### Computed effective hole mass and band gap of crystals of three elements

Listed below are 7 crystals of three elements. For each, the effective hole mass and band gap were calculated with rev-vdW-DF2, using CP2K 2026.2.

```
crystal          hole mass (mₑ)  band gap (eV)
Al7Sb3As4 (R3m)             0.3          0.523
WBr2O2 (Pmma)               1.2          0.571
SiGeP2 (R3m)                0.5          0.848
WMo3S12 (P4)                0.8          0.854
WSeS (Imm2)                 0.8          0.937
AlAgTe2 (I-42d)             0.2          1.021
CsBiF4 (R-3m)               2.0          4.609
```

Knowing the band gap of a crystal here gives no clear hint about its effective hole mass. The largest value of the band gap is 4.609 eV, for CsBiF4. The smallest is 0.523 eV, for Al7Sb3As4.